This table collects calculated mean nearest-neighbour distance and density for 10 crystals of three elements. The method throughout is LDA, and the program is CP2K 2026.2.

```
crystal	mean nearest-neighbour distance (Å)	density (g/cm³)
Mg2Tl3As3 (P4mm)	2.88	8.1
Cd3Se2S (P-3m1)	2.75	6.9
Ge4Te3Se (R3m)	2.71	6.2
CdSiBi2 (P3m1)	2.69	7.1
In4Te3S3 (C2/m)	2.66	5.9
Ga3InAs4 (P3m1)	2.46	5.5
Si2Ge9Sn (Cm)	2.40	5.2
Ca3ZnO4 (Imm2)	2.14	3.6
B2SbP (P-4m2)	2.05	5.1
TiMnO3 (R3c)	1.90	4.9
```

Of the crystals listed, Mg2Tl3As3 has the largest mean nearest-neighbour distance, at 2.88 Å, and TiMnO3 has the smallest mean nearest-neighbour distance, at 1.90 Å. The mean nearest-neighbour distance and the density tend to go together here. Where the mean nearest-neighbour distance is larger, the density is mostly higher as well. One exception is Cd3Se2S. Its mean nearest-neighbour distance is larger than that of CdSiBi2 (2.75 Å against 2.69 Å), yet its density is lower (6.9 g/cm³ against 7.1 g/cm³).

LDA usually gives volumes slightly smaller than measured, and so densities slightly too high.